## Computed elastic constant C44, elastic constant C13 and transverse speed of sound for crystals of four elements

The table below gives the elastic constant C44, elastic constant C13 and transverse speed of sound of 9 crystals of four elements, all calculated with PET-OMAD-S in UPET.

| crystal | C44 (GPa) | C13 (GPa) | transverse speed of sound (km/s) |
|---|---|---|---|
| Ta3Al2Si2C3 (R3m) | 86.0 | 107.3 | 3.3 |
| Ga5BP2N4 (P3m1) | 69.5 | 73.1 | 3.9 |
| In3AgAs2Se2 (P-4m2) | 26.4 | 44.1 | 1.8 |
| Ta6AlGeC4 (P-6m2) | 158.5 | 178.6 | 2.9 |
| TaNbVN3 (P3m1) | 196.6 | 152.8 | 4.5 |
| HfGeSnC (P3m1) | 33.0 | 65.1 | 2.2 |
| GaInCu2S4 (I-42m) | 39.5 | 66.8 | 2.4 |
| YSc4In2N7 (R3m) | 96.4 | 95.2 | 4.4 |
| CuSiAsS (R3m) | 30.9 | 42.5 | 2.9 |

Of all the crystals here, TaNbVN3 has the highest transverse speed of sound (4.5 km/s) and In3AgAs2Se2 the lowest (1.8 km/s). On the whole, crystals with a higher elastic constant C44 also have a higher transverse speed of sound, though not without exceptions. There are exceptions, such as Ta6AlGeC4 compared with Ga5BP2N4. The elastic constant C44 is higher for Ta6AlGeC4, at 158.5 GPa rather than 69.5 GPa, and yet the transverse speed of sound is lower, at 2.9 km/s rather than 3.9 km/s. If you take the 3 crystals that contain nitrogen, their mean transverse speed of sound comes to 4.3 km/s, against 2.6 km/s for the remainder.